Calculated ionisation energy, minimum direct gap and electron affinity of films with (11-20) faces

Calculations with PBEsol in GPAW yield the ionisation energy, minimum direct gap and electron affinity of 13 films with (11-20) faces, which the table collects. The geometries come from an earlier relaxation with PBE.

```json
[
  {"crystal": "GaP(11-20)", "crystal structure": "–", "film": "8 Å, P at the surface", "ionisation energy (eV)": 5.590, "minimum direct gap (eV)": 1.91, "electron affinity (eV)": 3.88},
  {"crystal": "Ga4SbAsP2(11-20)", "crystal structure": "–", "film": "8 Å, As at the surface", "ionisation energy (eV)": 5.148, "minimum direct gap (eV)": 1.33, "electron affinity (eV)": 3.88},
  {"crystal": "ZnS(11-20)", "crystal structure": "wurtzite", "film": "3.8 Å", "ionisation energy (eV)": 6.367, "minimum direct gap (eV)": 3.08, "electron affinity (eV)": 3.29},
  {"crystal": "NaYF4(11-20)", "crystal structure": "R-3m", "film": "3.9 Å", "ionisation energy (eV)": 8.361, "minimum direct gap (eV)": 6.73, "electron affinity (eV)": 1.70},
  {"crystal": "Al3In2N5(11-20)", "crystal structure": "–", "film": "8 Å, In at the surface", "ionisation energy (eV)": 5.013, "minimum direct gap (eV)": 1.06, "electron affinity (eV)": 4.11},
  {"crystal": "Cd2Hg2SeS3(11-20)", "crystal structure": "P3m1", "film": "6.4 Å", "ionisation energy (eV)": 5.949, "minimum direct gap (eV)": 1.59, "electron affinity (eV)": 4.37},
  {"crystal": "SiC(11-20)", "crystal structure": "wurtzite", "film": "4.6 Å, H-capped", "ionisation energy (eV)": 5.470, "minimum direct gap (eV)": 3.55, "electron affinity (eV)": 1.94},
  {"crystal": "AlN(11-20)", "crystal structure": "wurtzite", "film": "4.7 Å", "ionisation energy (eV)": 5.429, "minimum direct gap (eV)": 2.02, "electron affinity (eV)": 3.41},
  {"crystal": "AlInP2(11-20)", "crystal structure": "R3m", "film": "10.1 Å", "ionisation energy (eV)": 5.478, "minimum direct gap (eV)": 1.38, "electron affinity (eV)": 4.40},
  {"crystal": "AlGaPN(11-20)", "crystal structure": "R3m", "film": "7.1 Å", "ionisation energy (eV)": 5.428, "minimum direct gap (eV)": 0.93, "electron affinity (eV)": 4.50},
  {"crystal": "GaAlP2(11-20)", "crystal structure": "P3m1", "film": "5.8 Å", "ionisation energy (eV)": 5.688, "minimum direct gap (eV)": 1.39, "electron affinity (eV)": 4.55},
  {"crystal": "GaAlN2(11-20)", "crystal structure": "P3m1", "film": "4.8 Å", "ionisation energy (eV)": 5.518, "minimum direct gap (eV)": 1.55, "electron affinity (eV)": 3.97},
  {"crystal": "Ga3Sb2As(11-20)", "crystal structure": "P3m1", "film": "8.6 Å", "ionisation energy (eV)": 4.598, "minimum direct gap (eV)": 0.88, "electron affinity (eV)": 3.87}
]
```

In most cases, where the minimum direct gap is larger, the ionisation energy is higher too. SiC(11-20) and Cd2Hg2SeS3(11-20) go against this tendency: SiC(11-20) has the larger minimum direct gap of the two (3.55 eV against 1.59 eV), yet its ionisation energy, 5.470 eV, is lower than that of Cd2Hg2SeS3(11-20), 5.949 eV.